Effective electron mass and minimum direct gap for a set of crystals that contain lithium

I calculated the effective electron mass and minimum direct gap of 12 crystals that contain lithium with mBJ, using VASP, and collected the results in the table below. The geometries were relaxed with r2SCAN in a separate step before I ran these calculations. Note on the mean atomic mass: it is derived from the formula, not from the calculations. Not every crystal here is known to be makeable. The calculations do not settle this, and some of the structures exist only on paper.

```
crystal            mean atomic mass (u)  electron mass (mₑ)  minimum direct gap (eV)
Li2CO3 (P6_3/mmc)                 12.31                 3.1                      6.7
LiAlC2O6 (R-3)                    15.39                 1.4                      7.5
Li7SbO6 (R3)                      19.02                 0.9                      5.8
LiCl (rock salt)                  21.20                 0.5                      8.5
Li2GaBiO4 (P-3m1)                 44.57                 0.4                      3.6
LiBiO3 (R-3c)                     52.78                 0.7                      1.6
LiTaN2 (R-3m)                     53.98                 0.8                      2.8
Cs2LiInCl6 (R-3m)                 60.03                 1.2                      4.8
NaLiY2Se4 (Cm)                    65.45                 0.5                      2.1
LiAg7O4 (R-3m)                    68.84                 0.8                      0.9
Li2AlInTe4 (I-4)                  83.26                 0.6                      2.5
LiAuTe4 (P2/c)                   119.05                 0.2                      0.9
```

As a rule, the mean atomic mass is lower where the minimum direct gap is larger, though not in every case. This does not hold for LiCl and Li2CO3: LiCl has the larger minimum direct gap of the two, 8.5 eV against 6.7 eV, and still the higher mean atomic mass, 21.20 u against 12.31 u. Cs2LiInCl6 is a further exception when compared with LiBiO3. Its minimum direct gap of 4.8 eV is larger than the 1.6 eV of LiBiO3, and still its mean atomic mass of 60.03 u is higher than the 52.78 u of LiBiO3.